### Calculated work function and density of states near the Fermi level of films that contain silicon

For 17 films that contain silicon, the work function and density of states near the Fermi level were calculated with rVV10 in VASP and are given in the table. The crystal structures were relaxed beforehand with PBEsol.

```
crystal	crystal structure	film	work function (eV)	DOS within 0.2 eV of the Fermi level (states/eV per atom)
NiSi(001)	Pmmn	9.4 Å	4.64	0.447
MoSi2(001)	I4/mmm	7.8 Å	4.56	0.471
Ni3SiGe2(100)	–	8 Å, Si at the surface	4.91	0.544
ThCo2Si2(100)	I4/mmm	8.0 Å	4.22	0.568
CoNiSi4(101)	P4/mmm	12.3 Å	5.03	0.257
Mn2CdSi(110)	P4/mmm	7.7 Å	4.60	0.727
Ir2RuSi6(100)	I4/mmm	7.9 Å	5.00	0.433
TiPtSi2(010)	–	11 Å, Si at the surface	4.22	0.762
Ti2Pt2Si3Ge(010)	–	11 Å, Ge at the surface	4.18	0.728
LaNi2Si(11-20)	R-3m	8.0 Å	3.94	0.807
W2MoSi6(001)	Fmmm	20.4 Å	4.46	0.325
Ti2AlPt2Si3(010)	–	11 Å, Al at the surface	4.29	0.750
VSi2(0001)	P6_422	12.6 Å	4.28	0.834
ZrTiSi4(010)	Amm2	7.2 Å	4.54	0.676
TiVSi4(010)	Amm2	6.9 Å	4.67	0.537
TaSiAs(100)	P4/nmm	7.0 Å	4.68	0.626
SiGeC(010)	Imm2	6.8 Å	4.79	0.160
```

Where the work function is larger, the density of states near the Fermi level is mostly lower. An exception: TaSiAs(100), with work function 4.68 eV, has a density of states near the Fermi level of 0.626 states/eV per atom, while W2MoSi6(001), with work function 4.46 eV, has 0.325 states/eV per atom. So TaSiAs(100) has the larger work function, but its density of states near the Fermi level is higher. Ni3SiGe2(100) and NiSi(001) also break the trend. Ni3SiGe2(100) has the larger work function, 4.91 eV against 4.64 eV, yet its density of states near the Fermi level is higher than that of NiSi(001), 0.544 states/eV per atom against 0.447 states/eV per atom. The mean density of states near the Fermi level is 0.747 states/eV per atom among the 3 crystals that contain platinum and 0.529 states/eV per atom among the rest. Nearly equal work function does not mean nearly equal density of states near the Fermi level. For NiSi(001) and Mn2CdSi(110) the work function is 4.64 eV and 4.60 eV, the density of states near the Fermi level 0.447 states/eV per atom and 0.727 states/eV per atom.